# Crystals that contain arsenic: density of states near the Fermi level and Fermi velocity

The values in the following table are density of states near the Fermi level and Fermi velocity for 15 crystals that contain arsenic, all computed with PBE+D3(BJ) in VASP 6.6.1.

```
crystal,structure,DOS within 0.2 eV of the Fermi level (states/eV per atom),mean Fermi velocity (×10⁵ m/s)
Ca2As,antifluorite,0.45,4.93
GaSbAsN,R3m,0.41,5.83
ZnCuAsBr,R3m,0.25,6.75
TaAsBr,R3m,0.96,2.09
InAuAsBr,P3m1,0.51,3.43
MoAsI,R3m,0.24,3.52
AuBiAsCl,R3m,0.65,4.50
AuAsPF,P3m1,0.60,3.83
AlBAsN,Pmm2,0.20,8.26
TaAsF,P3m1,0.29,7.14
Fe2AsCl,P4mm,0.48,2.98
VAsCl,P3m1,0.71,1.47
CdHgAsF,P-6m2,0.16,5.87
GaCuAsCl,R3m,0.26,3.86
GaSbAs2,P-4m2,0.48,5.57
```

Of all entries, TaAsBr shows the highest density of states near the Fermi level (0.96 states/eV per atom) and CdHgAsF the lowest (0.16 states/eV per atom). Broadly, a higher density of states near the Fermi level comes with a lower Fermi velocity in this table, although the pattern is not strict. GaSbAs2 and MoAsI go against this tendency. GaSbAs2 has the higher density of states near the Fermi level (0.48 states/eV per atom against 0.24 states/eV per atom), yet its Fermi velocity is higher (5.57 ×10⁵ m/s against 3.52 ×10⁵ m/s).